## Computed band gap and surface energy of films with (11-20) faces

The band gap and surface energy shown in the table for 13 films with (11-20) faces are not measured but computed, using r2SCAN as implemented in VASP 6.6.1.

<table>
<tr><th>crystal</th><th>crystal structure</th><th>film</th><th>band gap (eV)</th><th>surface energy (J/m²)</th></tr>
<tr><td>Ti4CN3(11-20)</td><td>R-3m</td><td>4.5 Å</td><td>0.0</td><td>3.339</td></tr>
<tr><td>Al3NiCu(11-20)</td><td>P-3m1</td><td>8.1 Å</td><td>0.0</td><td>1.520</td></tr>
<tr><td>Ba2Li2CS(11-20)</td><td>P-6m2</td><td>8.3 Å</td><td>0.3</td><td>0.463</td></tr>
<tr><td>SiGe2C(11-20)</td><td>P3m1</td><td>3.5 Å</td><td>0.2</td><td>0.616</td></tr>
<tr><td>In5P3N2(11-20)</td><td>R3m</td><td>3.9 Å</td><td>1.8</td><td>0.496</td></tr>
<tr><td>HfWC(11-20)</td><td>P3m1</td><td>6.2 Å</td><td>0.0</td><td>3.201</td></tr>
<tr><td>GaAlP2(11-20)</td><td>P3m1</td><td>9.6 Å</td><td>2.0</td><td>0.885</td></tr>
<tr><td>CdPbSeS(11-20)</td><td>P3m1</td><td>6.1 Å</td><td>1.4</td><td>0.380</td></tr>
<tr><td>AlGa2InSb4(11-20)</td><td>R3m</td><td>6.6 Å</td><td>0.3</td><td>0.554</td></tr>
<tr><td>LuB2(11-20)</td><td>P6/mmm</td><td>9.6 Å</td><td>0.0</td><td>2.627</td></tr>
<tr><td>BaHfAs2(11-20)</td><td>R-3m</td><td>6.0 Å</td><td>0.0</td><td>0.933</td></tr>
<tr><td>BaCd2P2(11-20)</td><td>P-3m1</td><td>8.9 Å</td><td>1.1</td><td>0.671</td></tr>
<tr><td>RuO3(11-20)</td><td>P6_322</td><td>7.1 Å</td><td>0.0</td><td>0.742</td></tr>
</table>

A general trend links the two properties, in that a larger band gap usually comes with a lower surface energy. Compare GaAlP2(11-20) with Ba2Li2CS(11-20): GaAlP2(11-20) has the larger band gap, 2.0 eV against 0.3 eV, while its surface energy of 0.885 J/m² is higher than the 0.463 J/m² of Ba2Li2CS(11-20). The surface energy ranges from 0.380 J/m² for CdPbSeS(11-20) up to 3.339 J/m² for Ti4CN3(11-20), so these two crystals mark the lowest and the highest surface energy in the table.